### Band gaps results for crystals of space group R-3m

This record gives calculated band gaps for 7 crystals of space group R-3m. The calculations were run in Quantum ESPRESSO with optB88-vdW. The structures were not relaxed in these runs. They had been relaxed earlier with PBE+D3(BJ). Unlike the other columns, the mean atomic mass came directly from the composition.

| crystal | mean atomic mass (u) | band gap (eV) |
|---|---|---|
| Bi2S3 | 102.8 | 0.531 |
| In2S3 | 65.2 | 0.425 |
| Sb2S3 | 67.9 | 0.215 |
| Bi2Se3 | 131.0 | 0.151 |
| Mo4Te3 | 109.5 | 0.000 |
| ZrCl | 63.3 | 0.000 |
| Mo4Se3 | 88.7 | 0.000 |

The data showed no consistent trend between the band gap and the mean atomic mass.